The table below lists the density, Poisson's ratio, longitudinal speed of sound and maximum zone-centre phonon frequency without LO shift of 14 crystals of three elements, all calculated with PET-OMAD-S+D3(BJ) in UPET.

| crystal | structure | density (g/cm³) | Poisson's ratio | longitudinal speed of sound (km/s) | max. phonon at Γ, no LO shift (cm⁻¹) |
|---|---|---|---|---|---|
| In2BN3 | Cmc2_1 | 7.016 | 0.29 | 6.75 | 873.59 |
| TiSiC2 | P3m1 | 3.652 | 0.31 | 9.00 | 839.34 |
| Ga4InN5 | I-4m2 | 6.458 | 0.29 | 6.68 | 684.99 |
| Sc6GaN7 | R-3m | 4.894 | 0.22 | 9.15 | 676.84 |
| Al5AsP4 | R3m | 2.716 | 0.29 | 7.15 | 472.90 |
| Al5As2P3 | I-4m2 | 3.010 | 0.29 | 6.65 | 469.64 |
| Al4GaP5 | Imm2 | 2.777 | 0.29 | 7.20 | 454.82 |
| Al4AsP3 | Amm2 | 2.792 | 0.29 | 7.00 | 437.33 |
| WMo2Si6 | C222 | 7.826 | 0.23 | 7.33 | 429.78 |
| Mg4CdS5 | I-4m2 | 2.756 | 0.38 | 5.45 | 411.26 |
| Al4SbAs3 | R3m | 3.993 | 0.29 | 5.24 | 374.99 |
| Zn7Se3S4 | R3m | 4.900 | 0.32 | 4.87 | 343.50 |
| TiRhAs | half-Heusler | 7.807 | 0.35 | 5.55 | 260.12 |
| ZnCdTe2 | P3m1 | 6.015 | 0.34 | 3.47 | 189.22 |

Of all the crystals here, Sc6GaN7 has the highest longitudinal speed of sound (9.15 km/s) and ZnCdTe2 the lowest (3.47 km/s). The longitudinal speed of sound generally follows the maximum zone-centre phonon frequency without LO shift. Crystals with a higher maximum zone-centre phonon frequency without LO shift mostly show a higher longitudinal speed of sound, even if not all of them do. Compare Ga4InN5 with WMo2Si6. Ga4InN5 has a higher maximum zone-centre phonon frequency without LO shift, 684.99 cm⁻¹ against 429.78 cm⁻¹, and still its longitudinal speed of sound, at 6.68 km/s, is lower than that of WMo2Si6, at 7.33 km/s. The maximum zone-centre phonon frequency without LO shift barely differs between Ga4InN5 (684.99 cm⁻¹) and Sc6GaN7 (676.84 cm⁻¹), but the longitudinal speed of sound clearly does, at 6.68 km/s and 9.15 km/s.